For each of 7 sheets that contain bromine, the table gives band gap and effective electron mass. Values are results of PBE+D3(BJ) calculations carried out with Quantum ESPRESSO 7.5.

```
crystal             form  band gap (eV)  electron mass (mₑ)
Sb2IBrO2    single layer            1.2               0.221
ZnCdBr2Cl2      2 layers            3.3               0.346
ZnCdBr4     single layer            3.3               0.347
InBrO       single layer            2.4               0.354
CdHgBr4         2 layers            2.0               0.372
BiBr3       single layer            3.0               0.503
AuBr            2 layers            1.6               0.764
```

Within this set, the band gap does not follow the effective electron mass in any evident way.